## A table of density, minimum direct gap and mean nearest-neighbour distance for crystals that contain antimony

Here we look at 18 crystals that contain antimony. Their density, minimum direct gap and mean nearest-neighbour distance, given in the table, come from calculations with HSE06 carried out in VASP 6.6.1. Unlike the other columns, the mean atomic mass needs no calculation of this kind, since it follows from the formula.

```
crystal,structure,density (g/cm³),minimum direct gap (eV),mean atomic mass (u),mean nearest-neighbour distance (Å)
Al2Ga4Sb3P3,P3m1,4.46,0.22,65.9,2.46
In4GeSb2Te,I-42m,5.51,0.30,112.9,2.72
AlIn6Sb7,R3,5.45,0.56,112.0,2.78
Ga4CdSb4S,R3m,5.35,0.76,91.0,2.58
GaSb,zinc blende,5.51,0.80,95.7,2.66
GaCdSbSe,R3m,5.49,0.89,95.7,2.57
AlCdSbSe,R3m,4.86,1.23,85.0,2.55
B2SbAs,Cm,5.79,1.30,54.6,2.12
Al4GaSb2As3,I-4m2,4.25,1.41,64.6,2.53
Al5Sb3Te3,Pmm2,4.31,1.60,80.3,2.63
Al4Sb2AsP,Cm,3.77,1.68,57.2,2.47
HfIrSb,half-Heusler,13.28,1.85,164.2,2.71
ZnAlSbTe,R3m,4.86,1.99,85.4,2.65
SrMg2Sb2,P-3m1,4.17,2.16,76.0,2.97
ZnAgSbO4,I-4,5.02,2.37,51.3,1.97
TlSbF8,Amm2,5.65,3.47,47.8,1.99
K3SbO4,P-43n,3.01,4.45,37.9,2.19
BaSrScSbO6,R3,6.01,5.60,48.8,2.14
```

- The mean atomic mass and the minimum direct gap tend to move in opposite directions: where the mean atomic mass is higher, the minimum direct gap is usually smaller.
- HfIrSb and Al2Ga4Sb3P3 go against this tendency. HfIrSb has the higher mean atomic mass (164.2 u against 65.9 u), yet its minimum direct gap is larger: 1.85 eV against 0.22 eV.
- For the 3 crystals that contain oxygen, the minimum direct gap averages 4.14 eV, whereas the remaining crystals have a mean of 1.35 eV.